# Electron affinity, band gap and ionisation energy across films with (110) faces

Here are 14 films with (110) faces with their electron affinity, band gap and ionisation energy. These values come from RPBE calculations run in VASP. The crystal structures were relaxed beforehand with PBE, not with the method used for these values.

```
crystal        crystal structure                     film  electron affinity (eV)  band gap (eV)  ionisation energy (eV)
TiSiO4(110)               I4_1md                    6.6 Å                   5.482          2.091                    7.57
ZnO(110)             zinc blende                    8.2 Å                   4.494          1.286                    5.78
K3Ag2Cl5(110)                  –  11 Å, Ag at the surface                   4.478          2.435                    6.91
InN(110)             zinc blende                    7.1 Å                   4.465          0.637                    5.10
AgCl(110)              rock salt                   11.9 Å                   4.395          1.220                    5.62
InAs(110)                      –  13 Å, As at the surface                   4.227          0.558                    4.79
SiO2(110)                 rutile                   15.0 Å                   4.012          3.759                    7.77
InBi(110)            zinc blende                    9.7 Å                   3.849          0.194                    4.04
CdTe(110)            zinc blende                    7.0 Å                   3.652          1.554                    5.21
PbSe(110)              rock salt                   13.2 Å                   3.567          1.026                    4.59
BeSiN2(110)                I-42d                   10.1 Å                   3.543          2.435                    5.98
SiGe(110)            zinc blende          6.0 Å, H-capped                   3.094          1.621                    4.71
ScN(110)               rock salt                    6.4 Å                   2.315          1.027                    3.34
SrS(110)               rock salt                   12.8 Å                   1.829          2.221                    4.05
```

There is a general tendency for the ionisation energy to be higher when the band gap is larger, but it is a tendency, not a strict rule. For SrS(110) and AgCl(110), the band gap is 2.221 eV and 1.220 eV, and the ionisation energy is 4.05 eV and 5.62 eV. Here the crystal with the larger band gap has the lower ionisation energy, against the tendency. If you sort by band gap, SiO2(110) comes out on top with 3.759 eV and InBi(110) at the bottom with 0.194 eV. Among the 3 crystals that contain indium, the mean band gap is 0.463 eV. The remaining crystals give 1.880 eV.